**Calculated Debye temperature and shear modulus for crystals of space group P2/m that contain oxygen**

The table below lists Debye temperature and shear modulus for 13 crystals of space group P2/m that contain oxygen. All values are calculated, using MACE-MPA-0 in MACE 0.3.16.

| crystal | elastic Debye temperature (K) | shear modulus (GPa) |
|---|---|---|
| BaSrSb4O12 | 383 | 44.35 |
| SrZrNbPbO6 | 407 | 58.93 |
| SiSn3O8 | 587 | 98.65 |
| SiGe2SnO8 | 710 | 124.38 |
| AlGaCu2O4 | 509 | 62.96 |
| BaSrBi4O12 | 255 | 25.99 |
| BaSrAs4O12 | 455 | 52.10 |
| NaLiIr2O4 | 323 | 42.03 |
| Mg4HfSnO8 | 563 | 79.11 |
| AlInCu2O4 | 441 | 52.22 |
| Ba4SnPbO8 | 288 | 33.86 |
| ZrHf3O8 | 493 | 98.16 |
| HfCd4SnO8 | 334 | 43.48 |

If you sort by Debye temperature, the shear modulus mostly rises along with it. A higher Debye temperature tends to mean a higher shear modulus. It doesn't hold for every pair. BaSrAs4O12 has a Debye temperature of 455 K and SrZrNbPbO6 one of 407 K. Still, the shear modulus of BaSrAs4O12 (52.10 GPa) is lower than that of SrZrNbPbO6 (58.93 GPa). The series BaSrAs4O12 52.10 GPa, BaSrSb4O12 44.35 GPa, BaSrBi4O12 25.99 GPa changes just one element, down a group. The shear modulus drops each time. These calculations do not show whether all of these crystals can be made. Some exist only on paper.